## Ionisation energy, electron affinity and minimum direct gap of films that contain germanium

The ionisation energy, electron affinity and minimum direct gap of 9 films that contain germanium in this table come from LDA calculations in SIESTA. Atomic positions and cells were first relaxed with PBE.

| crystal | crystal structure | film | ionisation energy (eV) | electron affinity (eV) | minimum direct gap (eV) |
|---|---|---|---|---|---|
| In2Ge2O7(110) | C2/m | 10.6 Å | 7.57 | 6.30 | 1.44 |
| ZnGeN2(11-20) | R3m | 4.8 Å | 5.83 | 5.34 | 0.75 |
| Ge2SiN4(010) | P2_1/m | 6.1 Å | 6.29 | 5.03 | 1.26 |
| Ge4Se5S3(100) | C2 | 5.1 Å | 5.53 | 4.80 | 0.76 |
| Si2Ge2SnC(010) | Cm | 7.4 Å | 4.71 | 4.45 | 0.38 |
| HfGeO4(001) | I4_1/a | 7.9 Å | 7.73 | 4.37 | 3.59 |
| GeSn(010) | P2_1/m | 8.8 Å, H-capped | 4.55 | 4.05 | 0.50 |
| CaGaGeH(11-20) | P3m1 | 10.4 Å | 4.26 | 3.75 | 0.68 |
| Ge3Sn(100) | Pmn2_1 | 6.3 Å, H-capped | 5.06 | 3.34 | 1.72 |

HfGeO4(001) has the largest minimum direct gap in the table, 3.59 eV, and Si2Ge2SnC(010) the smallest, 0.38 eV. A higher ionisation energy is mostly found in crystals whose minimum direct gap is larger. The trend fails for CaGaGeH(11-20) against Si2Ge2SnC(010). Minimum direct gap: 0.68 eV and 0.38 eV. Ionisation energy: 4.26 eV and 4.71 eV. So CaGaGeH(11-20) has the larger minimum direct gap, yet its ionisation energy is lower.